For 12 crystals of three elements we tabulate the density and mean nearest-neighbour distance. These are computed results, obtained with PET-MAD-S 1.6 using UPET 0.3.1. Unlike the other columns, the mean atomic mass is fixed by the formula and was not computed.

```
crystal                    mean atomic mass (u)  density (g/cm³)  mean nearest-neighbour distance (Å)
Y3Au3Sb4 (I-43d)                         134.47            9.199                                 2.86
Ta2CdMo (Heusler)                        142.56           13.437                                 2.84
ZnAgP (half-Heusler)                      68.07            6.454                                 2.57
NiRuGe2 (P2_1)                            76.26            9.457                                 2.42
ZrHf3C4 (P4/mmm)                          84.34           11.062                                 2.32
CoNiSi2 (P2_1)                            43.45            6.725                                 2.31
ZrInN2 (P4/mmm)                           58.51            7.803                                 2.30
Ta4WC5 (Immm)                             96.77           14.698                                 2.21
SrNbO3 (cubic perovskite)                 45.70            5.760                                 2.19
AlAgO2 (P6_3/mmc)                         41.71            6.284                                 1.97
Si3PbC4 (Cm)                              42.44            5.773                                 1.93
PdAs2O6 (P-31m)                           39.14            6.163                                 1.88
```

The density ranges from 5.760 g/cm³ for SrNbO3 up to 14.698 g/cm³ for Ta4WC5. The density and the mean atomic mass tend to rise together: a higher density mostly goes with a higher mean atomic mass.

One case running against this is AlAgO2, whose density (6.284 g/cm³) exceeds that of SrNbO3 (5.760 g/cm³) while its mean atomic mass (41.71 u) is lower than that of SrNbO3 (45.70 u). Why is SrNbO3 less dense than AlAgO2 when its atoms are heavier? Because each atom occupies more space, 13.177 Å³ against 11.023 Å³. As density is mean atomic mass over volume per atom, that settles it. If we separate out the 3 crystals that contain oxygen, their mean density comes to 6.069 g/cm³, compared with 9.401 g/cm³ for the rest.